# Calculated maximum atomic spin moment and gap between filled and empty levels of point defects in crystals that contain aluminium

For 6 point defects in crystals that contain aluminium, the table gives the maximum atomic spin moment and gap between filled and empty levels. These are calculated values, obtained with r2SCAN0 in the unnamed plane-wave code. Structure relaxation had been done separately, with PBE.

```
crystal    crystal structure                                      defect  max. spin moment of an atom (μB)  gap between filled and empty levels (eV)
AlFe2BiO6                 R3                Al vacancy, cell of 39 atoms                             4.041                                      1.58
Al2GaInO6                 Cm                  Hg-doped, cell of 30 atoms                             0.234                                      1.92
AlGaIn2O6                 R3                  Hg-doped, cell of 40 atoms                             0.181                                      0.00
Al2O3                   Pbcn                Al vacancy, cell of 39 atoms                             0.677                                      1.03
Y2ScAlN4                R-3m                   C-doped, cell of 32 atoms                             0.475                                      1.90
ZnAl6SiN8                 Pm  Al vacancy (site 1 of 4), cell of 31 atoms                             0.607                                      2.23
```

In this table, the Al vacancy in AlFe2BiO6 has the largest maximum atomic spin moment, at 4.041 μB, and Hg-doped AlGaIn2O6 the smallest, at 0.181 μB. The maximum atomic spin moment and the gap between filled and empty levels do not show any clear connection across these crystals.